# Computed density and maximum zone-centre phonon frequency without LO shift of crystals that contain gallium

Calculated values of the density and maximum zone-centre phonon frequency without LO shift are reported for 14 crystals that contain gallium. All calculations were performed with MACE at the MACE-MPA-0 level.

| crystal | structure | density (g/cm³) | max. phonon at Γ, no LO shift (cm⁻¹) |
|---|---|---|---|
| Ga3In5Ni4 | P-43m | 7.561 | 211.31 |
| Li2Ga2CdSn | R3m | 4.926 | 260.50 |
| Li2AlGaO4 | P-3m1 | 3.394 | 901.53 |
| Nb6GaPb | Pm-3 | 9.389 | 133.06 |
| GaNiPtRe | F-43m | 14.798 | 164.22 |
| Ga2PN | P3m1 | 4.755 | 383.41 |
| GaCuPt | half-Heusler | 11.302 | 209.43 |
| SrGaSn | P6_3/mmc | 5.372 | 179.98 |
| GaCuSn2O6 | Pmm2 | 6.261 | 668.12 |
| GaInAg2O4 | P2/m | 6.907 | 567.84 |
| AlGa4BN6 | Cm | 5.303 | 861.39 |
| Ca2GaSbO6 | P4/mmm | 4.942 | 794.81 |
| Nb4AlGa3 | Pmmm | 7.558 | 273.56 |
| GaHgSe2 | I-42m | 6.605 | 209.69 |

A higher density is generally accompanied by a lower maximum zone-centre phonon frequency without LO shift, although the trend is not strict. One counterexample is found in GaCuSn2O6, whose density is higher than that of Li2Ga2CdSn (6.261 g/cm³ against 4.926 g/cm³) while its maximum zone-centre phonon frequency without LO shift is higher (668.12 cm⁻¹ against 260.50 cm⁻¹). Although the densities of SrGaSn and AlGa4BN6 are almost equal, at 5.372 g/cm³ and 5.303 g/cm³, their maximum zone-centre phonon frequencies without LO shift differ markedly, at 179.98 cm⁻¹ and 861.39 cm⁻¹. With 14.798 g/cm³, the density of GaNiPtRe is the highest in the set. The lowest density, 3.394 g/cm³, is calculated for Li2AlGaO4.